## Density of states near the Fermi level and work function for films with (100) faces

The table lists density of states near the Fermi level and work function for 19 films with (100) faces, calculated with PBEsol in VASP.

\begin{tabular}{lrrrr}
\hline
crystal & crystal structure & film & DOS within 0.2 eV of the Fermi level (states/eV per atom) & work function (eV) \\
\hline
Si3C(100) & Pmn2\_1 & 5.0 Å & 0.18 & 4.56 \\
Si5Ge3C2(100) & I-4m2 & 7.2 Å & 0.20 & 4.75 \\
Ge4Sn3Pb(100) & – & 11 Å, Pb at the surface & 0.39 & 3.99 \\
Ta5Al6Ga9(100) & – & 10 Å, Al at the surface & 0.41 & 4.50 \\
AlCu3(100) & Pmmn & 4.2 Å & 0.43 & 4.71 \\
NiPtSi(100) & I-4m2 & 9.7 Å & 0.43 & 5.13 \\
TaNb3V2C6(100) & C2/m & 9.2 Å & 0.46 & 4.20 \\
LuNi2B2C(100) & I4/mmm & 6.9 Å & 0.50 & 4.38 \\
Fe2As3P(100) & – & 10 Å, P at the surface & 0.52 & 4.88 \\
InNiPdSb(100) & Pmn2\_1 & 5.5 Å & 0.55 & 4.27 \\
Al4CuRh(100) & I422 & 6.0 Å & 0.63 & 4.35 \\
MnCuAs(100) & P4/nmm & 5.3 Å & 0.66 & 4.53 \\
LaRu2Si2(100) & I4/mmm & 6.3 Å & 0.67 & 4.16 \\
Zr2SiGe(100) & Pmn2\_1 & 3.8 Å & 0.68 & 3.94 \\
Sr2AlPd2(100) & Fdd2 & 10.2 Å & 0.70 & 2.97 \\
ZrGa3(100) & I4/mmm & 3.9 Å & 0.74 & 3.97 \\
TiPt(100) & Pmma & 6.9 Å & 1.25 & 4.19 \\
TaMo2(100) & Fmmm & 4.8 Å & 1.51 & 4.08 \\
Zr4CuAg(100) & C2/m & 5.7 Å & 1.96 & 3.89 \\
\hline
\end{tabular}

A higher density of states near the Fermi level tends to go with a smaller work function. Compare MnCuAs(100) with Ge4Sn3Pb(100). With 0.66 states/eV per atom, MnCuAs(100) has the higher density of states near the Fermi level (against 0.39 states/eV per atom), yet its work function of 4.53 eV is larger than the 3.99 eV of Ge4Sn3Pb(100). Another exception: Fe2As3P(100) has a higher density of states near the Fermi level than Ta5Al6Ga9(100) (0.52 states/eV per atom against 0.41 states/eV per atom) and still a larger work function (4.88 eV against 4.50 eV). The 3 entries that contain zirconium average 3.93 eV in work function, against 4.35 eV for all other entries. Work function ranges from 2.97 eV for Sr2AlPd2(100) to 5.13 eV for NiPtSi(100).